Listed below are 19 crystals that contain antimony with their elastic constant C33, volume per atom and elastic constant C13, all calculated in UPET with PET-OMat-S+D3(BJ).

| crystal | structure | C33 (GPa) | volume per atom (Å³) | C13 (GPa) |
|---|---|---|---|---|
| NaLi5Sb2 | P3m1 | 67 | 19.84 | 6.0 |
| LuY2Ni3Sb3 | P3m1 | 183 | 20.25 | 65.7 |
| InBSbP | P3m1 | 185 | 21.56 | 33.1 |
| Sb2S3 | P-3m1 | 45 | 24.13 | 24.8 |
| BiSb3S6 | R3m | 41 | 24.25 | 22.4 |
| AlGa2SbAs2 | I-4m2 | 89 | 24.75 | 46.8 |
| AlGaSbAs | R3m | 117 | 26.06 | 30.2 |
| Bi2Sb2Se3S3 | R3m | 38 | 26.11 | 21.7 |
| Ga5Sb4As | I-4 | 81 | 27.52 | 39.5 |
| BiSbSe2 | P3m1 | 43 | 28.20 | 26.8 |
| Ga4In4Sb4As3P | P3m1 | 113 | 28.30 | 24.6 |
| Cd2Sb2Te5 | P-3m1 | 52 | 29.49 | 35.3 |
| MnBiSbTe4 | R3m | 52 | 29.98 | 27.8 |
| AlIn4Sb3As2 | R3m | 88 | 31.23 | 28.3 |
| GaIn2Sb3 | P3m1 | 82 | 32.98 | 25.7 |
| CsMgSb | P4/nmm | 29 | 35.23 | 12.8 |
| CsZnSb | P-6m2 | 36 | 35.81 | 6.3 |
| Ba4Sb2O | I4/mmm | 62 | 36.12 | 20.7 |
| BiSbI6 | R3 | 18 | 41.22 | 5.4 |

A higher elastic constant C33 mostly goes with a higher elastic constant C13. Ga4In4Sb4As3P runs against this: its elastic constant C33 is higher than that of Cd2Sb2Te5 (113 GPa against 52 GPa), yet its elastic constant C13 is lower (24.6 GPa against 35.3 GPa). At 185 GPa, the elastic constant C33 of InBSbP is the highest in the table. That of BiSbI6, at 18 GPa, is the lowest. The 4 crystals that contain indium have a mean elastic constant C33 of 117 GPa. The others average 64 GPa. The elastic constant C33 hardly separates LuY2Ni3Sb3 from InBSbP (183 GPa against 185 GPa), while the elastic constant C13 does (65.7 GPa against 33.1 GPa). The calculations do not establish that each of these crystals can be made, and some exist only on paper.